### Table of lattice parameter a and density for crystals of space group I-42d that contain phosphorus

The table lists the lattice parameter a and density of 6 crystals of space group I-42d that contain phosphorus, all calculated with CHGNet 0.3.0 in the chgnet package.

```
crystal	a (Å)	density (g/cm³)
ZnSiP2	5.425	3.3
ZnGeP2	5.535	4.0
MgSiP2	5.636	2.3
ZnSnP2	5.679	4.4
CdGeP2	5.780	4.4
MgGeP2	5.852	2.9
```

Of the crystals in the table, MgGeP2 has the largest lattice parameter a, at 5.852 Å, and ZnSiP2 the smallest, at 5.425 Å. Whether the lattice parameter a is high or low tells little about the density of these crystals.

The 3 crystals that contain zinc have a mean lattice parameter a of 5.546 Å, the remainder one of 5.756 Å. Replacing one element by the next member down its group raises the lattice parameter a each time (ZnSiP2 5.425 Å, ZnGeP2 5.535 Å, ZnSnP2 5.679 Å).